The following 16 crystals that contain silicon are listed with their minimum direct gap, formation energy, density and mean nearest-neighbour distance, as calculated with PBEsol+D3 in the program SIESTA 5.4.2.

\begin{tabular}{lrrrrr}
\hline
crystal & structure & minimum direct gap (eV) & formation energy (eV/atom) & density (g/cm³) & mean nearest-neighbour distance (Å) \\
\hline
SiSnC2 & R3m & 2.08 & 0.44 & 5.395 & 1.956 \\
SiPbCS & R3m & 0.48 & 0.42 & 5.362 & 2.039 \\
Si4SnC5 & I-4m2 & 1.10 & 0.02 & 4.238 & 1.928 \\
ZnCdSi2As4 & I-4 & 1.00 & -0.11 & 4.947 & 2.404 \\
SiC & P6\_3mc & 3.24 & -0.27 & 3.195 & 1.890 \\
CdCu2SiSe2S2 & Fmm2 & 0.93 & -0.45 & 5.058 & 2.266 \\
ZnSiN2 & R3m & 0.88 & -0.88 & 4.882 & 1.776 \\
Si3N4 & I-43d & 4.05 & -1.36 & 3.462 & 1.748 \\
Si3N4 & P6\_3/m & 4.25 & -1.42 & 3.180 & 1.737 \\
Si2N2O & Cmc2\_1 & 5.31 & -1.83 & 2.850 & 1.677 \\
SiO2 & fluorite & 1.75 & -1.86 & 4.232 & 1.971 \\
Ag2SiF6 & Fm-3m & 2.63 & -2.31 & 5.502 & 1.928 \\
SiO2 & P6\_222 & 5.92 & -2.81 & 2.421 & 1.622 \\
SiO2 & I4\_1/amd & 6.70 & -2.85 & 3.866 & 1.765 \\
K2SiF6 & Fm-3m & 7.68 & -3.37 & 2.939 & 1.958 \\
Cs2SiF6 & Fm-3m & 7.53 & -3.40 & 4.173 & 2.024 \\
\hline
\end{tabular}

There is a tendency for the formation energy to be lower where the minimum direct gap is larger. One counterexample is SiSnC2, whose minimum direct gap of 2.08 eV is larger than that of ZnSiN2 (0.88 eV), although its formation energy, 0.44 eV/atom, is higher than the -0.88 eV/atom of ZnSiN2. SiC and SiO2 (fluorite) also go against the trend. SiC has the larger minimum direct gap of the two, 3.24 eV against 1.75 eV, and still its formation energy is higher, with -0.27 eV/atom for SiC and -1.86 eV/atom for SiO2 (fluorite). Among these crystals, the minimum direct gap is largest for K2SiF6 and smallest for SiPbCS, at 7.68 eV and 0.48 eV respectively. The 3 crystals that contain fluorine have a mean minimum direct gap of 5.95 eV, compared with 2.90 eV for the others.